**Table of computed band gap and electron affinity for films with (0001) faces**

We report the band gap and electron affinity of 13 films with (0001) faces. Every value results from a calculation with PBEsol in VASP 6.6.1.

```
crystal         crystal structure                               film  band gap (eV)  electron affinity (eV)
GeO2(0001)                 P3_121                              7.6 Å            2.8                     5.5
Mg2Pt3O8(0001)               R-3m                              9.7 Å            1.7                     5.4
In2O3(0001)                  R-3c                              7.3 Å            1.6                     5.2
Te(0001)                   P3_221                             11.9 Å            0.2                     5.0
SiO2(0001)                 P3_221                              5.5 Å            3.5                     4.8
Ga3NO3(0001)               P6_3/m                              6.2 Å            1.7                     4.7
Si4Br(0001)                     –  13 Å, H-capped, Br at the surface            0.5                     4.6
Al2S3(0001)                  R-3c                              5.4 Å            2.0                     4.0
Ge(0001)                 P6_3/mmc                    6.6 Å, H-capped            0.7                     3.9
Si(0001)                 P6_3/mmc                    9.5 Å, H-capped            0.8                     3.8
LuF3(0001)                  P-3c1                              3.4 Å            6.1                     2.5
Sc2O3(0001)                  R-3c                              4.7 Å            2.5                     1.5
C(0001)                  P6_3/mmc                   10.4 Å, H-capped            2.5                     0.8
```

We find no clear trend linking the electron affinity to the band gap across these crystals. The largest electron affinity belongs to GeO2(0001) (5.5 eV) and the smallest electron affinity to C(0001) (0.8 eV).